### Table of density of states near the Fermi level and substitution energy: zinc-doped crystals

For this table we calculated the density of states near the Fermi level and substitution energy of 9 zinc-doped crystals, using PBEsol as implemented in VASP 6.6.1.

| crystal | crystal structure | defect | DOS within 0.4 eV of the Fermi level (states/eV per atom) | substitution energy (eV) |
|---|---|---|---|---|
| BaAl4 | I4/mmm | Zn-doped, cell of 25 atoms | 0.277 | −0.17 |
| NiCuS2 | P3m1 | Zn-doped, cell of 36 atoms | 0.487 | −0.25 |
| Li3MgAl4 | P-4m2 | Zn-doped, cell of 32 atoms | 0.325 | 0.26 |
| Li2CdSiGe2 | R3m | Zn-doped, cell of 24 atoms | 0.236 | 1.13 |
| Li2InNi | F-43m | Zn-doped, cell of 32 atoms | 0.450 | −0.35 |
| CaPd5Se | P4/mmm | Zn-doped, cell of 28 atoms | 0.357 | 0.78 |
| CoCuO4 | Cmmm | Zn-doped, cell of 24 atoms | 0.723 | −0.91 |
| Al2In2PN3 | Pmm2 | Zn-doped, cell of 32 atoms | 0.092 | 1.26 |
| CuAuSn2 | R3 | Zn-doped, cell of 24 atoms | 0.347 | 0.44 |

As a rule of thumb for this set, the higher the substitution energy, the lower the density of states near the Fermi level, with some exceptions. One exception is Zn-doped CaPd5Se. Its substitution energy is higher than that of Zn-doped BaAl4 (0.78 eV against −0.17 eV), yet its density of states near the Fermi level is higher (0.357 states/eV per atom against 0.277 states/eV per atom). Of the crystals in the table, 3 contain copper. Their mean substitution energy is −0.24 eV, while the rest average 0.48 eV. The substitution energy spans from −0.91 eV for Zn-doped CoCuO4 up to 1.26 eV for Zn-doped Al2In2PN3. These are neutral defects, and the energies assume atoms are exchanged with the pure elements.